**Films with (001) faces and their calculated mean nearest-neighbour distance and work function**

The following table holds 10 films with (001) faces. For each of them the mean nearest-neighbour distance and work function were calculated with PBE, and the program used was Quantum ESPRESSO.

```
crystal	crystal structure	film	mean nearest-neighbour distance (Å)	work function (eV)
InP(001)	rock salt	10.9 Å	2.72	4.6
PdBi2(001)	C2/m	11.2 Å	2.84	4.1
RuSi(001)	P2_13	4.7 Å	2.39	4.6
CoSi(001)	P2_13	8.9 Å	2.31	4.5
Sc2Pt(001)	Pnma	8.3 Å	2.64	3.1
In3Ru(001)	P4_2/mnm	3.7 Å	2.72	4.0
MnP(001)	–	9 Å, P at the surface	2.27	4.9
SrCaSi2(001)	–	8 Å, Sr at the surface	2.75	2.8
Co(001)	Fd-3m	4.3 Å	2.29	4.3
V2B3(001)	Cmcm	6.0 Å	1.92	4.8
```

The work function ranges from 2.8 eV for SrCaSi2(001) up to 4.9 eV for MnP(001). As a rule of thumb, a larger mean nearest-neighbour distance goes with a smaller work function in this table, with some exceptions. InP(001) and Co(001) go against the tendency. Although the mean nearest-neighbour distance of InP(001) is larger (2.72 Å versus 2.29 Å), its work function is larger than that of Co(001) (4.6 eV versus 4.3 eV). PdBi2(001) and Sc2Pt(001) also go against the tendency. Although PdBi2(001) has the larger mean nearest-neighbour distance (2.84 Å compared with 2.64 Å), its work function (4.1 eV) is larger than that of Sc2Pt(001) (3.1 eV).